Calculated distance to the site's neighbours and change in volume per atom for point defects in crystals that contain arsenic

Below are the distance to the site's neighbours and change in volume per atom of 12 point defects in crystals that contain arsenic. Each value was computed with PBEsol in GPAW.

| crystal | crystal structure | defect | mean distance to neighbours (Å) | change in volume (%) |
|---|---|---|---|---|
| Cu2As | P4/nmm | 25% P | 2.52 | -2.2 |
| GaInAs2 | Cm | 25% Ge | 2.51 | 1.6 |
| NbAs2 | C2/m | 12.5% Si | 2.65 | -1.0 |
| Ga2SbAs | Pmm2 | 25% Ge, −0.8% biaxial strain in the (100) plane | 2.45 | -1.6 |
| GaAlAs2 | P3m1 | 16.7% Ge | 2.47 | 0.9 |
| ZrTiAs2 | P-6m2 | P-doped, cell of 32 atoms | 2.69 | -0.5 |
| Al3CuAs2Se2 | P-4m2 | Sn-doped, cell of 32 atoms | 2.68 | 2.1 |
| Al3SbAs2 | P3m1 | Sn-doped, cell of 24 atoms | 2.62 | -0.1 |
| CdAs2 | I4_122 | Au-doped, cell of 24 atoms | 2.58 | -0.9 |
| MnCuAs | P4/nmm | Mg-doped, cell of 24 atoms | 2.66 | 3.2 |
| Al2GaAs3 | Immm | 10% Si | 2.57 | -0.3 |
| AlIn2As3 | Imm2 | Ge-doped, cell of 30 atoms | 2.50 | 1.2 |

Knowing the change in volume per atom of a crystal in this table does not allow a useful estimate of its distance to the site's neighbours. Among the 4 crystals that contain gallium, the distance to the site's neighbours averages 2.50 Å, and among the others it averages 2.61 Å. The distance to the site's neighbours is largest for P-doped ZrTiAs2 (2.69 Å) and smallest for Ga2SbAs with 25% Ge (2.45 Å).